The table lists 8 point defects in crystals that contain hafnium with their change in volume per atom and density of states near the Fermi level, all calculated with LDA in GPAW.

| crystal | crystal structure | defect | change in volume (%) | DOS within 0.4 eV of the Fermi level (states/eV per atom) |
|---|---|---|---|---|
| Hf2Al3Au | R-3m | 12.5% Zr | 0.29 | 0.63 |
| HfSnTeSe3 | P3m1 | 16.7% Cl | 0.99 | 0.29 |
| HfV2 | cubic Laves | 25% W | -3.16 | 1.46 |
| HfTi4VN6 | P3m1 | 16.7% O | 1.07 | 0.46 |
| HfTiSi4 | Amm2 | 25% Ga | 2.25 | 0.29 |
| HfTiN2 | P4/mmm | 25% C | 1.47 | 0.34 |
| HfMo2 | cubic Laves | 25% Sc | -0.05 | 0.66 |
| HfN | rock salt | 12.5% S | 6.05 | 0.27 |

The density of states near the Fermi level is highest for HfV2 with 25% W (1.46 states/eV per atom) and lowest for HfN with 12.5% S (0.27 states/eV per atom). In most cases a crystal whose density of states near the Fermi level is higher than another's has a change in volume per atom that is smaller. One case against the tendency: HfTiN2 with 25% C has a density of states near the Fermi level of 0.34 states/eV per atom and HfSnTeSe3 with 16.7% Cl one of 0.29 states/eV per atom, but the change in volume per atom of HfTiN2 with 25% C (1.47 %) is larger than that of HfSnTeSe3 with 16.7% Cl (0.99 %).